**Films with (010) faces that contain arsenic: surface energy and work function**

Each of the 12 films with (010) faces that contain arsenic in the table was calculated with PBE using GPAW, and the columns give their surface energy and work function.

```
crystal          crystal structure    film  surface energy (J/m²)  work function (eV)
Na4VSbAs4(010)                I222  10.5 Å                    0.5                 3.7
NbVAs4(010)                     Cm   5.0 Å                    1.5                 4.3
GaInSbAs(010)                 Pmm2  19.8 Å                    0.4                 4.4
NbAs2(010)                    C2/m   6.8 Å                    1.5                 4.5
InAs(010)                rock salt  10.2 Å                    0.5                 4.5
GaNi2As(010)                Pmc2_1  17.4 Å                    1.3                 4.5
CrAs(010)                     Pnma   5.4 Å                    1.3                 4.6
GaIn2Sb2As(010)               Imm2   6.7 Å                    0.4                 4.6
TaNbAsP(010)                    Pc   4.8 Å                    1.7                 4.6
MoAsP(010)                  Cmc2_1  11.6 Å                    1.0                 4.7
AlGa2SbAs2(010)               Imm2   6.3 Å                    0.6                 4.8
Al3SbAs2(010)                 Imm2   6.3 Å                    0.7                 4.9
```

The work function ranges from 3.7 eV for Na4VSbAs4(010) to 4.9 eV for Al3SbAs2(010). The surface energy does not follow the work function in any recognisable way here.